The table lists the density, formation energy and mean nearest-neighbour distance of 6 crystals of space group P4/mmm that contain gold, as calculated with MACE-MPA-0 in MACE.

| crystal | density (g/cm³) | formation energy (eV/atom) | mean nearest-neighbour distance (Å) |
|---|---|---|---|
| Cs2AuAsI6 | 5.041 | -0.86 | 3.1468 |
| V2FeAu | 10.383 | 0.03 | 2.4741 |
| Cs2AuBiI6 | 5.037 | -0.94 | 3.2645 |
| FeNiAu2 | 14.123 | 0.15 | 2.7375 |
| Cs2AuSbI6 | 4.926 | -0.91 | 3.2392 |
| Cs2AuPI6 | 5.189 | -0.78 | 3.0873 |

The largest mean nearest-neighbour distance in the table is found for Cs2AuBiI6 (3.2645 Å), the smallest for V2FeAu (2.4741 Å). A higher formation energy is in general accompanied by a smaller mean nearest-neighbour distance. The tendency is not followed by FeNiAu2 and V2FeAu. Although the formation energy of FeNiAu2 is higher (0.15 eV/atom against 0.03 eV/atom), its mean nearest-neighbour distance is larger than that of V2FeAu (2.7375 Å against 2.4741 Å). In the series Cs2AuPI6 3.0873 Å, Cs2AuAsI6 3.1468 Å, Cs2AuSbI6 3.2392 Å, Cs2AuBiI6 3.2645 Å, one element is replaced by the next one down its group, and the mean nearest-neighbour distance rises at each step.